Crystals of space group I4_1md: calculated longitudinal speed of sound, elastic constant C44 and elastic constant C13

Calculated values only: longitudinal speed of sound, elastic constant C44 and elastic constant C13 of 17 crystals of space group I4_1md, obtained with the unnamed code at the PBEsol level.

```
crystal  longitudinal speed of sound (km/s)  C44 (GPa)  C13 (GPa)
VSiO4                                  10.2     162.30      197.2
WMoC                                    6.6     161.74      176.3
NbN                                     9.0     226.71      154.4
TiWN                                    6.2     113.98      177.2
NbVO4                                   8.3     108.11      157.0
InIrO4                                  5.7      77.25      160.7
HfNbCN                                  7.0     148.82      112.6
LaAlGe                                  5.1      61.69       51.8
GaIrO4                                  6.5     108.25      170.8
TiMoC                                   6.9      98.65      112.7
ZrNbCN                                  8.3     141.49      113.0
TiNbCN                                  9.2     167.99      122.7
Al2TeS2                                 4.1      21.77       15.0
AlIrO4                                  7.2     134.66      167.7
In2TeS2                                 2.6      11.64        8.8
LaIrGe                                  3.8      14.05      109.7
MoSnO4                                  7.2      95.61      161.9
```

The elastic constant C44 ranges from 11.64 GPa for In2TeS2 to 226.71 GPa for NbN. The elastic constant C44 mostly follows the longitudinal speed of sound: the higher the one, the higher the other, with some exceptions.

Not every pair fits. NbVO4 has 8.3 km/s for the longitudinal speed of sound and WMoC has 6.6 km/s, but the elastic constant C44 of NbVO4 (108.11 GPa) is lower than that of WMoC (161.74 GPa). Going down the group, with one element exchanged at each step, the elastic constant C44 does not move in one direction: TiNbCN 167.99 GPa, ZrNbCN 141.49 GPa, HfNbCN 148.82 GPa. The 5 crystals that contain nitrogen have a mean elastic constant C44 of 159.80 GPa. The others average 87.98 GPa.